### Point defects in crystals that contain selenium: calculated distance to the site's neighbours, substitution energy and change in volume per atom

The distance to the site's neighbours, substitution energy and change in volume per atom in this table belong to 11 point defects in crystals that contain selenium and result from calculations with PBEsol in VASP.

| crystal | crystal structure | defect | mean distance to neighbours (Å) | substitution energy (eV) | change in volume (%) |
|---|---|---|---|---|---|
| Cd4TeSeS2 | Pmm2 | Sb-doped, cell of 32 atoms | 2.74 | 2.155 | 1.07 |
| MgCdSeS | Pmm2 | N-doped, cell of 24 atoms | 2.00 | 2.943 | -5.49 |
| Cu2GeSe2S | Cmc2_1 | P-doped, cell of 36 atoms | 2.26 | 0.343 | -0.30 |
| MgZnSe2 | I-42d | Sb-doped, cell of 32 atoms | 2.82 | 4.042 | 2.29 |
| Sn4Se3S5 | R3m | Nb-doped, cell of 24 atoms | 2.54 | -0.717 | -0.88 |
| HgCdSe2 | P3m1 | Al-doped, cell of 36 atoms | 2.45 | -0.169 | -0.42 |
| Ca6Pb2SeN | Fm-3m | S-doped, cell of 40 atoms | 2.71 | -0.701 | -1.03 |
| Cu2ZnSnSe4 | I-42m | Ir-doped, cell of 32 atoms | 2.38 | 2.058 | -2.06 |
| Na4Au2SeC | Amm2 | P-doped, cell of 32 atoms | 2.74 | 1.373 | 2.64 |
| Hg4Se3S | P3m1 | As-doped, cell of 32 atoms | 2.55 | 1.071 | 0.33 |
| Hg2SeS | P3m1 | Br-doped, cell of 36 atoms | 2.94 | -0.248 | 1.39 |

Sort the table by change in volume per atom, and the distance to the site's neighbours mostly increases along with it. The tendency breaks for P-doped Cu2GeSe2S and S-doped Ca6Pb2SeN. With -0.30 % against -1.03 %, the change in volume per atom of P-doped Cu2GeSe2S is larger, yet its distance to the site's neighbours (2.26 Å) is smaller than that of S-doped Ca6Pb2SeN (2.71 Å). Br-doped Hg2SeS has the largest distance to the site's neighbours in the table, 2.94 Å, and N-doped MgCdSeS has the smallest, 2.00 Å.

Each defect carries no charge. Atoms that enter or leave the crystal come from or go to the pure elements.